Calculated band gaps of crystals of space group P-4m2

With rSCAN in VASP, the band gaps were calculated for 8 crystals of space group P-4m2, and the table collects the results. No calculation is needed for the mean atomic mass, which follows from the formula.

```
crystal,band gap (eV),mean atomic mass (u)
SiSnC2,1.43,42.7
MgScInC2,1.04,41.6
TiSiC2,0.79,25.0
B2AsN,0.16,27.6
ScNbO4,2.25,33.6
ZrTiO4,2.75,33.8
Hg2SeS,0.00,128.1
B2SbAs,0.97,54.6
```

In the table, the largest band gap belongs to ZrTiO4 (2.75 eV) and the smallest band gap to Hg2SeS (0.00 eV). The values of band gap and mean atomic mass in the table appear unrelated.